The table lists the mean nearest-neighbour distance, density of states near the Fermi level and density of 17 crystals of space group P2/m, calculated with PBEsol in GPAW.

```
crystal     mean nearest-neighbour distance (Å)  DOS within 0.2 eV of the Fermi level (states/eV per atom)  density (g/cm³)
AgAuPt2                                  2.7927                                                        0.5             18.2
Au3PtSn4                                 2.7731                                                        0.3             12.0
WMo7                                     2.7094                                                        0.6             11.6
AlWMo2                                   2.6569                                                        0.7             11.0
CoAgAu2Sn4                               2.6520                                                        0.5             10.4
CoNi2Cu                                  2.4460                                                        1.3              9.3
CoNi3Sn4                                 2.5467                                                        0.6              8.9
ScCrMo2                                  2.6452                                                        1.1              7.9
NiPdTe2Se2                               2.4846                                                        0.5              7.8
TiTa2VSi4                                2.4825                                                        0.7              7.5
CrReS4                                   2.2621                                                        0.4              7.0
ZrTiGe2                                  2.6520                                                        0.5              6.9
NiCuSe2S2                                2.2885                                                        0.5              5.7
VCuI2F                                   2.4122                                                        0.6              5.6
MnCr3S4                                  2.3709                                                        0.8              5.3
VCuBr2F                                  2.3028                                                        0.5              5.0
VCuCl2F                                  2.2244                                                        0.4              3.9
```

- In the table, the largest mean nearest-neighbour distance belongs to AgAuPt2 (2.7927 Å) and the smallest mean nearest-neighbour distance to VCuCl2F (2.2244 Å).
- On the whole, the density rises with the mean nearest-neighbour distance, though not in every case.
- The tendency does not hold for ZrTiGe2 and CoNi2Cu: the mean nearest-neighbour distance of ZrTiGe2 is larger (2.6520 Å against 2.4460 Å), but its density, 6.9 g/cm³, is lower than that of CoNi2Cu, 9.3 g/cm³.
- Nearly equal in mean nearest-neighbour distance (2.7927 Å and 2.7731 Å), AgAuPt2 and Au3PtSn4 differ clearly in density (18.2 g/cm³ and 12.0 g/cm³).
- Along the series VCuCl2F 2.2244 Å, VCuBr2F 2.3028 Å, VCuI2F 2.4122 Å, in which one element moves down its group, the mean nearest-neighbour distance rises at every step.